Crystals that contain zinc: band gaps

For 6 crystals that contain zinc, the band gaps were calculated in VASP 6.6.1 at the MN15 level and are listed in the table. Structures come from an earlier relaxation with PBEsol. Only the mean atomic mass is not a calculated value. It is derived from the formula.

<table>
<tr><th>crystal</th><th>structure</th><th>mean atomic mass (u)</th><th>band gap (eV)</th></tr>
<tr><td>Zr2Zn2Cu3AgSe8</td><td>C2</td><td>78</td><td>3.325</td></tr>
<tr><td>Zr2Zn2CuAg3Se8</td><td>C2</td><td>83</td><td>3.281</td></tr>
<tr><td>ZnS</td><td>P6_3mc</td><td>49</td><td>4.914</td></tr>
<tr><td>ZrZnAg2Se4</td><td>I-42m</td><td>86</td><td>3.371</td></tr>
<tr><td>ZrZnCu2Se4</td><td>I-42m</td><td>75</td><td>3.434</td></tr>
<tr><td>ZrZnCuAgSe4</td><td>I-4</td><td>80</td><td>3.413</td></tr>
</table>

The largest band gap in the table belongs to ZnS (4.914 eV), the smallest to Zr2Zn2CuAg3Se8 (3.281 eV). There is a general tendency for the mean atomic mass to be lower in crystals where the band gap is larger. The tendency does not hold for ZrZnAg2Se4 and Zr2Zn2Cu3AgSe8. With a band gap of 3.371 eV against 3.325 eV, ZrZnAg2Se4 still has a mean atomic mass of 86 u, which is higher than the 78 u of Zr2Zn2Cu3AgSe8.